Calculated values of the density, lattice parameter b, minimum direct gap and lattice parameter a are reported for 8 crystals of space group Imma that contain oxygen. All calculations were performed with the unnamed code at the r2SCAN+rVV10 level.

\begin{tabular}{lrrrr}
\hline
crystal & density (g/cm³) & b (Å) & minimum direct gap (eV) & a (Å) \\
\hline
PbZrO3 & 8.202 & 8.1698 & 2.633 & 5.8366 \\
BaHfTi2O7 & 6.471 & 7.3752 & 3.005 & 6.8781 \\
LiWBiO6 & 5.821 & 7.3845 & 2.021 & 7.3287 \\
SrZrO3 & 5.454 & 8.1555 & 4.270 & 5.8072 \\
LiBiTeO6 & 5.304 & 7.3272 & 0.897 & 7.2558 \\
LiMoBiO6 & 4.800 & 7.3737 & 1.991 & 7.3297 \\
MgZrO3 & 4.612 & 7.8686 & 3.675 & 5.6920 \\
RbVCrO6 & 4.091 & 6.9197 & 1.097 & 6.8455 \\
\hline
\end{tabular}

The upper end of the lattice parameter b range is occupied by PbZrO3 (8.1698 Å) and the lower end by RbVCrO6 (6.9197 Å). In most cases, the minimum direct gap is larger where the lattice parameter b is larger. One counterexample is found in PbZrO3, whose lattice parameter b is larger than that of MgZrO3 (8.1698 Å against 7.8686 Å) while its minimum direct gap is smaller (2.633 eV against 3.675 eV). Although the lattice parameters b of PbZrO3 and SrZrO3 are almost equal, at 8.1698 Å and 8.1555 Å, their minimum direct gaps differ markedly, at 2.633 eV and 4.270 eV. The 3 crystals that contain zirconium show a mean lattice parameter b of 8.0646 Å, compared with 7.2761 Å for the remaining ones.